Calculated mean nearest-neighbour distance, formation energy and Poisson's ratio of crystals that contain silicon

The table lists 6 crystals that contain silicon with their mean nearest-neighbour distance, formation energy and Poisson's ratio, calculated with MACE-MPA-0 in MACE 0.3.16.

| crystal | mean nearest-neighbour distance (Å) | formation energy (eV/atom) | Poisson's ratio |
|---|---|---|---|
| CdSiH2O4 (Pm) | 1.40 | -1.698 | 0.2808 |
| In2Si3O9 (P6_3/mcm) | 1.72 | -2.447 | 0.3492 |
| Lu2Si3O9 (P6_3/mcm) | 1.72 | -3.272 | 0.3372 |
| Th2SiGeO8 (I-4m2) | 1.83 | -3.251 | 0.3312 |
| SiGe4Sn (P2_1) | 2.47 | 0.032 | 0.2699 |
| WSiGe (Ibam) | 2.62 | -0.142 | 0.2166 |

As a rule, the Poisson's ratio falls as the formation energy rises in this table. An exception is In2Si3O9: its formation energy is higher than that of Lu2Si3O9 (-2.447 eV/atom against -3.272 eV/atom), yet its Poisson's ratio is higher (0.3492 against 0.3372). Averaged over the 3 crystals that contain germanium, the Poisson's ratio is 0.2726. Over the remaining crystals it is 0.3224. The Poisson's ratio of In2Si3O9, 0.3492, is the highest Poisson's ratio in the table. At the other end stands WSiGe with 0.2166.